The ionisation energy, band gap and electron affinity of films with (110) faces

The table below collects the ionisation energy, band gap and electron affinity of 12 films with (110) faces, all of them calculated with PBEsol in GPAW 26.7.0.

| crystal | crystal structure | film | ionisation energy (eV) | band gap (eV) | electron affinity (eV) |
|---|---|---|---|---|---|
| SiO2(110) | – | 9 Å, O at the surface | 7.7 | 3.5 | 4.25 |
| Zn2SiO4(110) | I-42d | 12.4 Å | 7.7 | 2.2 | 5.50 |
| YAsO4(110) | I4_1/amd | 10.0 Å | 7.6 | 3.5 | 4.16 |
| CsRbNiF6(110) | F-43m | 12.3 Å | 7.4 | 1.5 | 5.93 |
| MgWO4(110) | I4_1/amd | 4.8 Å | 7.4 | 3.6 | 3.82 |
| NaF(110) | rock salt | 9.8 Å | 6.2 | 5.0 | 1.28 |
| AgCl(110) | rock salt | 9.6 Å | 5.4 | 0.8 | 4.68 |
| Ga2GeS(110) | I-42d | 4.0 Å | 5.2 | 1.4 | 3.79 |
| Cs2PtH6(110) | Fm-3m | 12.5 Å | 5.2 | 3.7 | 1.47 |
| LiTeH(110) | Pmc2_1 | 7.4 Å | 5.1 | 2.7 | 2.48 |
| Na2HF(110) | P4/mmm | 9.4 Å | 4.4 | 3.7 | 0.69 |
| SrSe(110) | rock salt | 13.2 Å | 4.2 | 1.8 | 2.33 |

The electron affinities range from 0.69 eV for Na2HF(110) up to 5.93 eV for CsRbNiF6(110). Comparing the ionisation energy with the electron affinity, one finds that the two mostly rise together, a higher ionisation energy going with a larger electron affinity in most of the table. Compare SiO2(110) and CsRbNiF6(110). Although the ionisation energy of SiO2(110) is higher (7.7 eV against 7.4 eV), its electron affinity (4.25 eV) is smaller than the 5.93 eV of CsRbNiF6(110). Among the 3 crystals that contain hydrogen, the electron affinity is 1.55 eV on average, while the remaining crystals give a mean of 3.97 eV.